# Values of surface energy and mean nearest-neighbour distance calculated for films that contain nitrogen

Listed below are the surface energy and mean nearest-neighbour distance of 9 films that contain nitrogen, as calculated with PET-MAD-S 1.6 using UPET 0.3.1.

```
crystal         crystal structure    film  surface energy (J/m²)  mean nearest-neighbour distance (Å)
Zr2Hf3N5(100)                C2/m   4.7 Å                   2.63                               2.0670
B2AsN(010)                   C2/m   6.5 Å                   0.35                               1.6021
Sc3In2N5(100)                C2/m  18.6 Å                   3.07                               2.1722
WMoN(11-20)                   R3m   4.3 Å                   3.18                               1.9566
Ga2PN(11-20)                 P3m1   3.5 Å                   0.36                               1.9397
HfTi4N5(001)                 Immm  22.7 Å                   3.03                               2.0926
TaNb2N3(10-10)                R32   8.9 Å                   3.38                               2.1441
HfMoN2(11-20)               P-6m2   7.4 Å                   2.54                               2.1175
TaNbN2(100)                  Imm2   8.8 Å                   3.38                               2.1448
```

The mean nearest-neighbour distance is largest for Sc3In2N5(100) (2.1722 Å) and smallest for B2AsN(010) (1.6021 Å). In general, a higher surface energy is accompanied by a larger mean nearest-neighbour distance. An exception to this trend is WMoN(11-20): its surface energy is higher than that of HfMoN2(11-20) (3.18 J/m² vs 2.54 J/m²), yet its mean nearest-neighbour distance is smaller (1.9566 Å vs 2.1175 Å). Another deviation is observed for TaNb2N3(10-10) and Sc3In2N5(100). The higher surface energy is obtained for TaNb2N3(10-10) (3.38 J/m², against 3.07 J/m² for Sc3In2N5(100)), but the mean nearest-neighbour distance of TaNb2N3(10-10), 2.1441 Å, is smaller than the value of 2.1722 Å obtained for Sc3In2N5(100).